The following table gives calculated density and mean nearest-neighbour distance for 19 crystals of three elements. The calculations used PBEsol and were carried out with VASP 6.6.1. Mean atomic masses are included for reference. They follow from the formula of each crystal.

```json
[
  {"crystal": "B2CS (I-42d)", "density (g/cm³)": 3.13, "mean nearest-neighbour distance (Å)": 1.72, "mean atomic mass (u)": 16},
  {"crystal": "CsClO4 (P4_2/nmc)", "density (g/cm³)": 3.26, "mean nearest-neighbour distance (Å)": 1.76, "mean atomic mass (u)": 39},
  {"crystal": "Li2AgF6 (P4_2/mnm)", "density (g/cm³)": 3.89, "mean nearest-neighbour distance (Å)": 1.92, "mean atomic mass (u)": 26},
  {"crystal": "ZnIn2O4 (I4/mmm)", "density (g/cm³)": 7.17, "mean nearest-neighbour distance (Å)": 1.97, "mean atomic mass (u)": 51},
  {"crystal": "Mn2Co2N (P4/mmm)", "density (g/cm³)": 7.99, "mean nearest-neighbour distance (Å)": 1.99, "mean atomic mass (u)": 48},
  {"crystal": "Ta2NbC3 (P3)", "density (g/cm³)": 11.38, "mean nearest-neighbour distance (Å)": 2.16, "mean atomic mass (u)": 82},
  {"crystal": "Si11GeC2 (R3m)", "density (g/cm³)": 2.78, "mean nearest-neighbour distance (Å)": 2.16, "mean atomic mass (u)": 29},
  {"crystal": "ZrTiN2 (P2/m)", "density (g/cm³)": 6.54, "mean nearest-neighbour distance (Å)": 2.17, "mean atomic mass (u)": 42},
  {"crystal": "BePbS2 (P3m1)", "density (g/cm³)": 5.31, "mean nearest-neighbour distance (Å)": 2.29, "mean atomic mass (u)": 70},
  {"crystal": "MnAuP (P-62m)", "density (g/cm³)": 10.34, "mean nearest-neighbour distance (Å)": 2.40, "mean atomic mass (u)": 94},
  {"crystal": "Pd6Si2Ge (P-6)", "density (g/cm³)": 9.99, "mean nearest-neighbour distance (Å)": 2.47, "mean atomic mass (u)": 85},
  {"crystal": "Ag5Br2N (R-3m)", "density (g/cm³)": 7.48, "mean nearest-neighbour distance (Å)": 2.51, "mean atomic mass (u)": 89},
  {"crystal": "Ti7CoCu8 (Pmm2)", "density (g/cm³)": 6.96, "mean nearest-neighbour distance (Å)": 2.51, "mean atomic mass (u)": 56},
  {"crystal": "CoNi8Pt3 (Pmmm)", "density (g/cm³)": 13.21, "mean nearest-neighbour distance (Å)": 2.54, "mean atomic mass (u)": 93},
  {"crystal": "BaSrSi4 (I-4m2)", "density (g/cm³)": 3.98, "mean nearest-neighbour distance (Å)": 2.63, "mean atomic mass (u)": 56},
  {"crystal": "LuAgSi (P-62m)", "density (g/cm³)": 9.38, "mean nearest-neighbour distance (Å)": 2.70, "mean atomic mass (u)": 104},
  {"crystal": "In2CuSn2 (C2/c)", "density (g/cm³)": 7.70, "mean nearest-neighbour distance (Å)": 2.71, "mean atomic mass (u)": 106},
  {"crystal": "BaMg3S4 (Pm-3m)", "density (g/cm³)": 3.16, "mean nearest-neighbour distance (Å)": 2.81, "mean atomic mass (u)": 42},
  {"crystal": "RbHgBr3 (cubic perovskite)", "density (g/cm³)": 5.19, "mean nearest-neighbour distance (Å)": 2.99, "mean atomic mass (u)": 105}
]
```

Values of the density lie between 2.78 g/cm³, for Si11GeC2, and 13.21 g/cm³, for CoNi8Pt3. In general, a higher density is accompanied by a higher mean atomic mass, with some exceptions. Mn2Co2N and RbHgBr3 run against the tendency: with a density of 7.99 g/cm³ against 5.19 g/cm³, Mn2Co2N has the higher density, whereas its mean atomic mass, 48 u against 105 u, is lower. Density is the mean atomic mass divided by the volume per atom. For RbHgBr3 the volume per atom is 33.665 Å³ and for Mn2Co2N it is 10.045 Å³, and this larger volume makes RbHgBr3 less dense than Mn2Co2N despite its heavier atoms.